Listed here are the cohesive energy and band gap of 15 crystals of two elements. All values were obtained from r2SCAN+rVV10 calculations run in the unnamed code.

```
crystal               cohesive energy (eV/atom)  band gap (eV)
HfO2 (Pbca)                                7.98           4.85
Ta2O5 (Cmmm)                               7.51           2.69
Ta2O5 (Pbam)                               7.52           2.68
BN (Fmm2)                                  6.96           3.89
CdSe (Fm-3m)                               2.68           0.01
WSe2 (P-6m2)                               5.21           1.21
CsCl (CsCl type)                           3.39           5.81
CoSb (NiAs type)                           3.94           0.00
TaN (Fm-3m)                                7.62           0.00
TiO2 (P2_1/c)                              6.89           2.66
SiF4 (I-43m)                               5.07           8.80
Ta2O5 (C2/m)                               7.49           2.58
Na2Te (antifluorite)                       2.69           2.64
Li2O (antifluorite)                        4.04           5.72
BaF2 (P6_3/mmc)                            5.49           6.55
```

Within this table, band gap cannot be predicted from cohesive energy in any evident way. The 4 crystals that contain tantalum have a mean cohesive energy of 7.54 eV/atom. For the remaining crystals it is 4.94 eV/atom. The highest cohesive energy in the table is found for HfO2 (7.98 eV/atom), and the lowest cohesive energy for CdSe (2.68 eV/atom).